For 12 oxygen vacancies, the gap between filled and empty levels and maximum shift of a host atom were calculated with PBEsol in VASP and are given in the table.

| crystal | crystal structure | defect | gap between filled and empty levels (eV) | max. shift of a host atom (Å) |
|---|---|---|---|---|
| Li2WO4 | spinel | O vacancy, cell of 27 atoms | 2.09 | 0.57 |
| Ga2O3 | C2/m | O vacancy (site 2 of 3), cell of 29 atoms | 1.95 | 0.36 |
| ZnSiO3 | C2/m | O vacancy (site 2 of 3), cell of 29 atoms | 3.21 | 0.55 |
| HfTiO4 | P2_12_12 | O vacancy (next to 2 Hf and 1 Ti), cell of 23 atoms | 0.26 | 0.14 |
| WO3 | P4/mmm | O vacancy (site 2 of 2), −1% biaxial strain in the (001) plane, cell of 31 atoms | 0.00 | 0.21 |
| MgZnO2 | P-3m1 | O vacancy (next to 6 Zn), cell of 47 atoms | 0.93 | 0.08 |
| NaCaSiHO4 | P2_1 | O vacancy (site 1 of 4), cell of 31 atoms | 3.08 | 0.27 |
| TiO2 | P6_422 | O vacancy, cell of 26 atoms | 0.67 | 0.34 |
| AlGa3O6 | Cm | O vacancy (site 4 of 6), cell of 29 atoms | 2.27 | 0.35 |
| HfO2 | P2_1/c | O vacancy (3-fold site), cell of 23 atoms | 0.91 | 0.07 |
| ZrHf2TiO8 | P-42m | O vacancy (3-fold site), cell of 23 atoms | 0.24 | 0.13 |
| HfSiSn2O8 | Cmm2 | O vacancy (site 1 of 4), cell of 23 atoms | 1.57 | 0.25 |

Of all entries, the O vacancy in ZnSiO3 has the largest gap between filled and empty levels, at 3.21 eV, and the O vacancy in WO3 the smallest, at 0.00 eV. Where the maximum shift of a host atom is larger, the gap between filled and empty levels is mostly larger too. An exception: the O vacancy in WO3, with maximum shift of a host atom 0.21 Å, has a gap between filled and empty levels of 0.00 eV, while the O vacancy in HfO2, with maximum shift of a host atom 0.07 Å, has 0.91 eV. So the O vacancy in WO3 has the larger maximum shift of a host atom, but its gap between filled and empty levels is smaller. For the 3 crystals that contain silicon, the mean gap between filled and empty levels is 2.62 eV, against 1.04 eV for the others.